Crystals of three elements, volume per atom, shear modulus, elastic constant C11 and formation energy

Below are the volume per atom, shear modulus, elastic constant C11 and formation energy of 10 crystals of three elements. All values were calculated with PET-MAD-S 1.6, using UPET.

| crystal | structure | volume per atom (Å³) | shear modulus (GPa) | C11 (GPa) | formation energy (eV/atom) |
|---|---|---|---|---|---|
| LiBiBr6 | R-3 | 30.01 | 3.56 | 21.22 | -0.7925 |
| MgSn2Sb2 | R-3m | 28.50 | 23.22 | 81.54 | -0.1182 |
| La2Br3F3 | P-6 | 21.99 | 18.06 | 82.75 | -3.4116 |
| In5As3P2 | R3m | 27.31 | 26.01 | 100.06 | -0.3729 |
| AlGa5As6 | R3 | 22.85 | 40.15 | 124.56 | -0.4590 |
| Al2AsP | P-4m2 | 21.70 | 43.54 | 139.76 | -0.6691 |
| Lu2ScAl9 | P-3m1 | 17.98 | 57.34 | 155.65 | -0.4466 |
| Zr2TiN | P6_3/mmc | 17.01 | 70.16 | 241.84 | -0.9221 |
| NbSi4C5 | P3m1 | 11.09 | 129.34 | 426.59 | -0.1865 |
| Hf3CdN4 | Pm-3m | 11.89 | 142.63 | 483.25 | -1.3618 |

The highest shear modulus belongs to Hf3CdN4 (142.63 GPa), the lowest shear modulus to LiBiBr6 (3.56 GPa). The elastic constant C11 and the shear modulus tend to rise together. Compare La2Br3F3 with MgSn2Sb2: the elastic constant C11 is 82.75 GPa and 81.54 GPa, so La2Br3F3 has the higher elastic constant C11. The shear modulus of La2Br3F3 (18.06 GPa) is nevertheless lower than that of MgSn2Sb2 (23.22 GPa).